This table holds calculated values of the effective electron mass and band gap for 11 crystals of three elements. The calculations were done in CP2K at the PBE level. The mean atomic mass follows from the formula and does not depend on the calculations.

```
crystal   structure  electron mass (mₑ)  band gap (eV)  mean atomic mass (u)
Zn4CdO5          Cm                 0.1          0.323                  45.4
Mg2PbSe3      P-3m1                 0.3          0.939                  82.1
Ga2BP3           Cc                 0.3          1.155                  40.5
Si6PbC7       I-4m2                 0.3          0.878                  32.8
AlGa2P3        P3m1                 0.4          1.679                  43.2
NaLaO2         R-3m                 0.4          3.812                  48.5
Sr2OF2         Cmmm                 0.5          2.771                  45.8
BaSrF4       P4/mmm                 0.5          6.387                  50.2
LaScO3        P-3m1                 1.6          3.048                  46.4
Sc2Si2O7       C2/m                 2.1          4.274                  23.5
Na2NiCl4       Pbam                 2.5          1.363                  35.2
```

There is a general tendency for the effective electron mass to be larger in crystals whose band gap is larger. Compare NaLaO2 with Na2NiCl4. Although the band gap of NaLaO2 (3.812 eV) is larger than that of Na2NiCl4 (1.363 eV), the effective electron mass of NaLaO2 (0.4 mₑ) is smaller than that of Na2NiCl4 (2.5 mₑ). The effective electron mass ranges from 0.1 mₑ for Zn4CdO5 up to 2.5 mₑ for Na2NiCl4.